**Calculated values of Debye temperature and mean nearest-neighbour distance for crystals of space group Im-3m**

Calculations with PBEsol in VASP supply the Debye temperature and mean nearest-neighbour distance of 12 crystals of space group Im-3m, and the table collects the results.

| crystal | elastic Debye temperature (K) | mean nearest-neighbour distance (Å) |
|---|---|---|
| Cs4IBr3 | 134.2 | 3.7464 |
| Cs4ICl3 | 148.3 | 3.6524 |
| Y4CdHg3 | 200.3 | 3.1788 |
| K4BrCl3 | 227.9 | 3.2861 |
| Y4In3Cu | 253.3 | 3.1669 |
| Li3ScPd4 | 331.2 | 2.6309 |
| Ti4FeRe3 | 399.3 | 2.6418 |
| Al4Ni3Pt | 420.4 | 2.5320 |
| Al4RhIr3 | 432.2 | 2.5864 |
| Al4Ni3Os | 471.9 | 2.5159 |
| Al4NiRu3 | 544.5 | 2.5553 |
| Al3Ru4Si | 547.8 | 2.5571 |

The mean nearest-neighbour distance ranges from 2.5159 Å for Al4Ni3Os up to 3.7464 Å for Cs4IBr3, so these two crystals mark the smallest and the largest mean nearest-neighbour distance in the table. On the whole, the Debye temperature and the mean nearest-neighbour distance move in opposite directions: where the Debye temperature is higher, the mean nearest-neighbour distance is mostly smaller, with some exceptions. Al3Ru4Si and Al4Ni3Pt run against this tendency. Al3Ru4Si has the higher Debye temperature (547.8 K against 420.4 K), while its mean nearest-neighbour distance of 2.5571 Å is larger than the 2.5320 Å of Al4Ni3Pt.